**Computed maximum zone-centre phonon frequency without LO shift and mean nearest-neighbour distance for a set of crystals that contain zinc**

Calculations with HSE06 in the unnamed plane-wave code provide the maximum zone-centre phonon frequency without LO shift and mean nearest-neighbour distance of 7 crystals that contain zinc, which are set out in the table below.

| crystal | structure | max. phonon at Γ, no LO shift (cm⁻¹) | mean nearest-neighbour distance (Å) |
|---|---|---|---|
| NbZnAu6 | P4/mmm | 160.14 | 2.8229 |
| ZnTe | P6_422 | 191.13 | 2.6982 |
| ZnGeSb2 | I-42d | 233.29 | 2.6484 |
| ZnSnAsP | R3m | 336.82 | 2.4708 |
| Ca2ZnWO6 | I4/m | 880.67 | 2.0194 |
| ZnGa2O4 | spinel | 715.72 | 1.9803 |
| ZrTiZn2O6 | R3 | 772.47 | 1.9569 |

Within this set, NbZnAu6 has the largest mean nearest-neighbour distance, at 2.8229 Å, whereas ZrTiZn2O6 has the smallest mean nearest-neighbour distance, at 1.9569 Å. Broadly speaking, the mean nearest-neighbour distance falls as the maximum zone-centre phonon frequency without LO shift rises in this set, so that crystals with a higher maximum zone-centre phonon frequency without LO shift mostly show a smaller mean nearest-neighbour distance. An exception can be seen in Ca2ZnWO6 compared with ZnGa2O4, since Ca2ZnWO6 has a higher maximum zone-centre phonon frequency without LO shift (880.67 cm⁻¹ as opposed to 715.72 cm⁻¹) but a larger mean nearest-neighbour distance (2.0194 Å as opposed to 1.9803 Å). The calculations do not indicate whether every crystal listed here can be made, and some of them are so far known only on paper.